For 15 point defects in crystals that contain palladium, defect formation energy and density of states near the Fermi level were calculated with PBEsol using GPAW and are tabulated below.

| crystal | crystal structure | defect | defect formation energy (eV) | DOS within 0.4 eV of the Fermi level (states/eV per atom) |
|---|---|---|---|---|
| Al3Pd5 | Pbam | Al-on-Pd antisite (next to 6 Al and 7 Pd), cell of 32 atoms | -0.309 | 0.3 |
| Pd2TeSe3 | Pc | Se-on-Pd antisite (next to 4 Se and 2 Te), cell of 24 atoms | 2.117 | 0.5 |
| TiPdGe | P-62m | Ti vacancy, cell of 26 atoms | 2.473 | 0.6 |
| CoPdO2 | R-3m | Co vacancy, cell of 27 atoms | 2.856 | 0.5 |
| In2Pd3PCl | R3m | In-on-Cl antisite, cell of 28 atoms | 0.796 | 0.4 |
| Al4Cu4PdSn | Cm | Sn interstitial, cell of 31 atoms | 2.807 | 0.3 |
| FePd | R-3m | Fe-on-Pd antisite, cell of 32 atoms | 0.278 | 0.9 |
| Pd2As | P-62m | As vacancy (site 2 of 2), cell of 26 atoms | 0.453 | 0.4 |
| PdSeS | P2_1/c | Pd vacancy (next to 4 S), cell of 23 atoms | 1.423 | 0.3 |
| NaYPd10 | P6/mmm | Pd vacancy (8-fold site), cell of 35 atoms | 1.285 | 0.8 |
| PdSe2 | Pa-3 | Pd-on-Se antisite, cell of 24 atoms | 0.457 | 0.6 |
| PdSbSe | P2_13 | Sb vacancy, cell of 23 atoms | 1.984 | 0.5 |
| PdBi | NiAs type | Bi vacancy, cell of 31 atoms | 1.649 | 0.5 |
| PdPtSi | I-4m2 | Pt-on-Si antisite, cell of 24 atoms | 3.334 | 0.4 |
| PdPtTe4 | P2/m | Pt interstitial, cell of 25 atoms | 0.209 | 0.4 |

At 3.334 eV, the defect formation energy of the Pt-on-Si antisite in PdPtSi is the highest defect formation energy in the table. At -0.309 eV, that of the Al-on-Pd antisite in Al3Pd5 is the lowest defect formation energy. Across the table, density of states near the Fermi level and defect formation energy vary without a clear relation. All defects are neutral. Their energies are for atoms exchanged with the pure elements.